### Antimony-doped crystals, computed substitution energy, density of states near the Fermi level, distance to the site's neighbours and change in volume per atom

Calculations with r2SCAN+rVV10 in the unnamed code gave substitution energy, density of states near the Fermi level, distance to the site's neighbours and change in volume per atom for 12 antimony-doped crystals. The results are listed below.

| crystal | crystal structure | defect | substitution energy (eV) | DOS within 0.4 eV of the Fermi level (states/eV per atom) | mean distance to neighbours (Å) | change in volume (%) |
|---|---|---|---|---|---|---|
| HfNbS4 | P-3m1 | Sb-doped, cell of 24 atoms | 2.7 | 0.2 | 2.606 | 3.82 |
| TaSe2 | R3m | Sb-doped, cell of 24 atoms | 2.3 | 0.5 | 2.799 | 0.65 |
| TaWSe2S2 | P3m1 | Sb-doped, cell of 24 atoms | 2.3 | 0.5 | 2.761 | 1.58 |
| HfNi2Si2 | I4/mmm | Sb-doped, cell of 25 atoms | 2.0 | 0.5 | 2.446 | 3.32 |
| Hf2Te3Se | P3m1 | Sb-doped, cell of 24 atoms | 1.5 | 0.3 | 2.816 | 0.98 |
| TaW3Te4Se4 | P3m1 | Sb-doped, cell of 36 atoms | 1.3 | 0.4 | 2.755 | -0.39 |
| Ti2Te2C | I4/mmm | Sb-doped, cell of 25 atoms | 1.0 | 0.6 | 2.830 | -0.42 |
| Ge3Bi2Te6 | R3m | Sb-doped, cell of 33 atoms | 0.4 | 0.2 | 3.145 | -0.71 |
| CoSn2 | I4/mcm | Sb-doped, cell of 24 atoms | 0.2 | 0.5 | 3.127 | 0.13 |
| Ir5Sn7 | I4mm | Sb-doped, cell of 36 atoms | 0.1 | 0.3 | 2.986 | 0.16 |
| Sc2BiP | P6_3/mmc | Sb-doped, cell of 32 atoms | -0.5 | 0.4 | 2.945 | -0.32 |
| Li7Pb2 | Cmmm | Sb-doped, cell of 36 atoms | -1.2 | 0.2 | 3.085 | -0.52 |

Sorted by substitution energy, the crystals show a mostly falling distance to the site's neighbours. A crystal with a higher substitution energy usually has a smaller distance to the site's neighbours. Sb-doped Ge3Bi2Te6 does not follow this. Its substitution energy is higher than that of Sb-doped Sc2BiP, 0.4 eV against -0.5 eV. Yet its distance to the site's neighbours is larger: 3.145 Å against 2.945 Å. A further exception follows. Sb-doped TaSe2 has a higher substitution energy than Sb-doped TaW3Te4Se4 (2.3 eV against 1.3 eV). Its distance to the site's neighbours is larger (2.799 Å against 2.755 Å). The substitution energy is highest for Sb-doped HfNbS4 (2.7 eV) and lowest for Sb-doped Li7Pb2 (-1.2 eV). The crystals that contain hafnium number 3. Their substitution energy is 2.1 eV on average, against 0.7 eV for the others.

Defect energies are given for neutral defects. Atoms are exchanged with the pure elements.